# Worked example: volume per atom and density of crystals of space group P4/nmm

We start from a table of 15 crystals of space group P4/nmm. The columns give the volume per atom and density, which were obtained from r2SCAN calculations run in VASP. The mean atomic mass is not a result of the calculations. It follows directly from the chemical formula.

```
crystal,volume per atom (Å³),mean atomic mass (u),density (g/cm³)
ZnAu,16.21,131.2,13.4
PdWGe,16.08,121.0,12.5
TaVN,11.58,82.0,11.8
PdMoGe,15.88,91.7,9.6
CuBiTeO,19.57,104.0,8.8
TiMo,16.17,71.9,7.4
LaYN2,16.76,64.0,6.3
ZrAgSi2,17.00,63.8,6.2
LiZnSb,20.85,64.7,5.2
NaZnSb,24.26,70.0,4.8
LiSnP,22.15,52.2,3.9
Mg2SeS,18.98,39.9,3.5
LiAlGe,18.14,35.5,3.3
KAlGe,25.37,46.2,3.0
Na2BrCl,24.00,40.3,2.8
```

If we sort by volume per atom, KAlGe comes out on top with 25.37 Å³ and TaVN ends up last with 11.58 Å³. Here the two properties run against each other: where the density is higher, the volume per atom is usually smaller.

An exception appears with ZnAu and PdMoGe. Although ZnAu has the higher density (13.4 g/cm³ against 9.6 g/cm³), its volume per atom of 16.21 Å³ is larger than the 15.88 Å³ of PdMoGe. Density is mean atomic mass over volume per atom. For ZnAu the volume per atom is larger, but the mean atomic mass is higher as well (131.2 u against 91.7 u for PdMoGe), and that is what makes ZnAu the denser one.